Crystals that contain rubidium: formation energy, minimum direct gap and mean nearest-neighbour distance

Calculations with PBEsol in GPAW 26.7.0 provided the formation energy, minimum direct gap and mean nearest-neighbour distance of 16 crystals that contain rubidium, which are summarized in the table below. The mean atomic mass listed in the table is not a calculated result. It follows directly from the chemical formula.

```json
[
  {"crystal": "RbC2N3 (Pbcm)", "mean atomic mass (u)": 25.25, "formation energy (eV/atom)": -0.09, "minimum direct gap (eV)": 4.60, "mean nearest-neighbour distance (Å)": 1.49},
  {"crystal": "RbPTeH2O3 (Cm)", "mean atomic mass (u)": 36.76, "formation energy (eV/atom)": -1.41, "minimum direct gap (eV)": 2.92, "mean nearest-neighbour distance (Å)": 1.58},
  {"crystal": "RbHClF (Ima2)", "mean atomic mass (u)": 35.23, "formation energy (eV/atom)": -1.84, "minimum direct gap (eV)": 5.07, "mean nearest-neighbour distance (Å)": 1.71},
  {"crystal": "Rb2KAsF6 (Fm-3m)", "mean atomic mass (u)": 39.89, "formation energy (eV/atom)": -2.51, "minimum direct gap (eV)": 4.49, "mean nearest-neighbour distance (Å)": 2.33},
  {"crystal": "RbBSe3 (P2_1/c)", "mean atomic mass (u)": 66.64, "formation energy (eV/atom)": -0.55, "minimum direct gap (eV)": 1.59, "mean nearest-neighbour distance (Å)": 2.34},
  {"crystal": "RbKCa2F6 (Fm-3m)", "mean atomic mass (u)": 31.87, "formation energy (eV/atom)": -3.43, "minimum direct gap (eV)": 6.36, "mean nearest-neighbour distance (Å)": 2.40},
  {"crystal": "Rb4Au6S5 (P31m)", "mean atomic mass (u)": 112.27, "formation energy (eV/atom)": -0.60, "minimum direct gap (eV)": 2.18, "mean nearest-neighbour distance (Å)": 2.59},
  {"crystal": "Rb2AlInSe4 (I-42m)", "mean atomic mass (u)": 78.58, "formation energy (eV/atom)": -0.99, "minimum direct gap (eV)": 2.11, "mean nearest-neighbour distance (Å)": 2.69},
  {"crystal": "RbScS2 (R-3m)", "mean atomic mass (u)": 48.64, "formation energy (eV/atom)": -1.79, "minimum direct gap (eV)": 2.44, "mean nearest-neighbour distance (Å)": 2.75},
  {"crystal": "RbMgInP2 (P-4m2)", "mean atomic mass (u)": 57.31, "formation energy (eV/atom)": -0.42, "minimum direct gap (eV)": 0.97, "mean nearest-neighbour distance (Å)": 2.76},
  {"crystal": "RbGeBr3 (cubic perovskite)", "mean atomic mass (u)": 79.56, "formation energy (eV/atom)": -1.23, "minimum direct gap (eV)": 0.22, "mean nearest-neighbour distance (Å)": 2.94},
  {"crystal": "Rb3LiGe4 (Pnma)", "mean atomic mass (u)": 69.23, "formation energy (eV/atom)": -0.25, "minimum direct gap (eV)": 0.98, "mean nearest-neighbour distance (Å)": 2.95},
  {"crystal": "RbBiS2 (R-3m)", "mean atomic mass (u)": 89.64, "formation energy (eV/atom)": -0.82, "minimum direct gap (eV)": 1.65, "mean nearest-neighbour distance (Å)": 2.95},
  {"crystal": "RbCaAs (P4/nmm)", "mean atomic mass (u)": 66.82, "formation energy (eV/atom)": -0.84, "minimum direct gap (eV)": 1.51, "mean nearest-neighbour distance (Å)": 3.12},
  {"crystal": "RbYTe2 (P6_3/mmc)", "mean atomic mass (u)": 107.39, "formation energy (eV/atom)": -1.39, "minimum direct gap (eV)": 2.02, "mean nearest-neighbour distance (Å)": 3.20},
  {"crystal": "Rb5PI2 (P4/mmm)", "mean atomic mass (u)": 89.01, "formation energy (eV/atom)": -0.76, "minimum direct gap (eV)": 0.77, "mean nearest-neighbour distance (Å)": 3.53}
]
```

There is a general tendency for the minimum direct gap to be smaller in crystals whose mean nearest-neighbour distance is larger. Against this trend, RbYTe2 has a larger mean nearest-neighbour distance than RbMgInP2 (3.20 Å versus 2.76 Å), and still the minimum direct gap of RbYTe2 is larger: 2.02 eV against 0.97 eV. Rb2KAsF6 and RbBSe3 have nearly the same mean nearest-neighbour distance (2.33 Å and 2.34 Å), but their minimum direct gap differs clearly: 4.49 eV against 1.59 eV. The minimum direct gap ranges from 0.22 eV for RbGeBr3 to 6.36 eV for RbKCa2F6. Averaged over the 3 crystals that contain fluorine, the minimum direct gap is 5.31 eV. For the remaining crystals the average is 1.84 eV.

These calculations say nothing about whether all of the crystals can be made, and some of them have so far been described only on paper.